**Data set of crystals that contain strontium with mean nearest-neighbour distances**

Listed below are the mean nearest-neighbour distances of 9 crystals that contain strontium, as calculated with SevenNet-l3i5 in SevenNet. No calculation is needed for the mean atomic mass, which follows from the formula alone.

| crystal | structure | mean nearest-neighbour distance (Å) | mean atomic mass (u) |
|---|---|---|---|
| SrCaTi4Pb2O12 | I4/mmm | 2.12 | 46 |
| Ba3SrNb2Al2O12 | I4mm | 2.15 | 47 |
| SrCaScReO6 | R-3m | 2.13 | 45 |
| SrAg2 | Imma | 3.02 | 101 |
| BaSrBrN | R3m | 2.86 | 80 |
| Sr2Cd5Pt5 | P-6m2 | 2.87 | 143 |
| Sr3Cu2PbO6 | C2 | 2.15 | 58 |
| SrCu2Sb2 | P-3m1 | 2.77 | 92 |
| Sr2ZrTiO6 | I4/m | 2.13 | 41 |

The largest mean nearest-neighbour distance in the table belongs to SrAg2, at 3.02 Å, and the smallest to SrCaTi4Pb2O12, at 2.12 Å. Crystals with a higher mean atomic mass mostly have a larger mean nearest-neighbour distance as well, though the rule does not hold for every pair. Against this tendency, SrCaTi4Pb2O12 has a higher mean atomic mass than Sr2ZrTiO6 (46 u against 41 u) but a smaller mean nearest-neighbour distance (2.12 Å against 2.13 Å).

As with any set of calculations of this kind, it remains open whether every crystal can be made. Some are known only on paper.